Calculated maximum atomic spin moment, gap between filled and empty levels and defect formation energy of point defects in crystals that contain nitrogen

Using VASP 6.6.1 at the PBEsol level, we have calculated the maximum atomic spin moment, gap between filled and empty levels and defect formation energy of 10 point defects in crystals that contain nitrogen. The results are collected in the table below.

| crystal | crystal structure | defect | max. spin moment of an atom (μB) | gap between filled and empty levels (eV) | defect formation energy (eV) |
|---|---|---|---|---|---|
| MgSiN2 | I-42d | Si vacancy, cell of 31 atoms | 0.527 | 0.23 | 11.843 |
| Zr2SN2 | P6_3/mmc | Zr vacancy, cell of 39 atoms | 0.317 | 0.00 | 11.537 |
| ScGaInN3 | Imm2 | Sc vacancy, −2.4% biaxial strain in the (001) plane, cell of 29 atoms | 0.475 | 0.24 | 9.508 |
| Si3Ge3N8 | Pm | Ge vacancy (site 1 of 3), cell of 27 atoms | 0.647 | 0.00 | 9.291 |
| SiGe5N8 | I-4 | Ge vacancy (site 2 of 2), cell of 27 atoms | 0.478 | 0.00 | 8.459 |
| Al3BN4 | P-42m | Al vacancy (site 1 of 2), +2.4% biaxial strain in the (001) plane, cell of 31 atoms | 0.418 | 0.40 | 8.077 |
| Ga2InN3 | I-4m2 | Ga vacancy, cell of 29 atoms | 0.445 | 0.08 | 7.446 |
| CsCN | Amm2 | C-on-N antisite, cell of 36 atoms | 0.292 | 0.90 | 4.852 |
| ScAl6GaN8 | C2/m | N vacancy (next to 4 Al, 1 Ga and 1 Sc), cell of 47 atoms | 0.320 | 0.00 | 4.774 |
| ScAl3In2N6 | P3m1 | Sc interstitial, cell of 37 atoms | 0.207 | 0.00 | 2.848 |

Within this set, the gap between filled and empty levels shows no evident dependence on the defect formation energy. Despite an almost identical defect formation energy, at 4.852 eV for the C-on-N antisite in CsCN and 4.774 eV for the N vacancy in ScAl6GaN8, the two crystals differ markedly in gap between filled and empty levels: 0.90 eV against 0.00 eV. Energies are quoted for neutral defects, with the pure elements serving as the reference for exchanged atoms.